### Table of volume per atom, effective electron mass and effective hole mass, crystals that contain bismuth

Set: 7 crystals that contain bismuth. Quantities: volume per atom, effective electron mass and effective hole mass. Source: PBE calculations in VASP.

| crystal | structure | volume per atom (Å³) | electron mass (mₑ) | hole mass (mₑ) |
|---|---|---|---|---|
| BaSrMg4Bi4 | P-3m1 | 33.834 | 0.03 | 0.1 |
| InBiF4 | P2_1 | 22.222 | 0.84 | 2.0 |
| Cu2BiSbS4 | P2_1/m | 21.911 | 0.48 | 1.3 |
| Bi2SeO2 | I4/mmm | 19.130 | 0.16 | 0.5 |
| BiSb3PClO4 | Cm | 18.392 | 0.32 | 0.8 |
| SnPbBi2O6 | R-3 | 17.053 | 0.63 | 1.2 |
| Lu2YBi3O9 | P31m | 14.465 | 0.43 | 0.6 |

Of all entries, BaSrMg4Bi4 shows the largest volume per atom, 33.834 Å³. At the other end is Lu2YBi3O9, with 14.465 Å³. The effective electron mass and the volume per atom show no clear relation in this table.